Computed ionisation energy and band gap for a set of films with (110) faces

The table below lists the ionisation energy and band gap of 7 films with (110) faces, all calculated with PBEsol in VASP 6.6.1. Before these calculations, the crystal structures were relaxed with r2SCAN.

\begin{tabular}{lrrrr}
\hline
crystal & crystal structure & film & ionisation energy (eV) & band gap (eV) \\
\hline
MgO(110) & rock salt & 6.0 Å & 4.75 & 2.0 \\
AgGaS2(110) & I-42d & 8.2 Å & 6.00 & 1.7 \\
Pb7SeS6(110) & C2/m & 8.3 Å & 4.74 & 1.1 \\
SiGe(110) & zinc blende & 9.9 Å, H-capped & 4.44 & 1.0 \\
InSb(110) & zinc blende & 13.9 Å & 4.54 & 0.5 \\
ZrCoBi(110) & half-Heusler & 8.8 Å & 4.09 & 0.3 \\
NbN(110) & I4\_1md & 17.5 Å & 2.96 & 0.3 \\
\hline
\end{tabular}

As a rule, though not without exceptions, the ionisation energy is higher where the band gap is larger. MgO(110) and AgGaS2(110) do not fit the pattern. The band gap of MgO(110), 2.0 eV, is larger than that of AgGaS2(110), 1.7 eV, but its ionisation energy is lower: 4.75 eV versus 6.00 eV.